## Net spin moments per atom of crystals of space group F-43m

For 14 crystals of space group F-43m, net spin moments per atom were calculated with r2SCAN, using VASP. The table gives the results. Before these calculations, all structures had been relaxed with PBEsol. Mean atomic masses come from the formulas, not from the calculations.

```
crystal     net moment per atom (μB)  mean atomic mass (u)
ZnAl4CuO8                      0.071                 26.06
SrLiTiH6                       0.111                 16.50
FeCu6GeS8                      0.154                 47.89
KLaZrRuO6                      0.200                 46.63
BaSrVSbO6                      0.200                 49.36
CoCuRh4O8                      0.290                 47.29
TaFeSnPbO6                     0.500                 65.87
NaLaTaFeO6                     0.500                 49.47
NaEuHfWO6                      0.687                 63.33
ErNi4Au                        0.727                 99.83
V4FeS8                         0.769                 39.70
FePd2Pt                        1.040                115.94
TiCo4W                         1.084                 77.91
CaMn4ZnSe8                     1.143                 68.36
```

Sorting by mean atomic mass brings out a trend. A higher mean atomic mass generally means a larger net spin moment per atom. The tendency does not always hold. For BaSrVSbO6, the mean atomic mass is higher than for V4FeS8 (49.36 u against 39.70 u), and still its net spin moment per atom is smaller (0.200 μB against 0.769 μB). Split the table into the 3 crystals that contain copper and the rest. The mean net spin moment per atom is 0.172 μB in the first group and 0.633 μB in the second.

Such calculations leave open whether all of these crystals can be made. Some of them exist only on paper.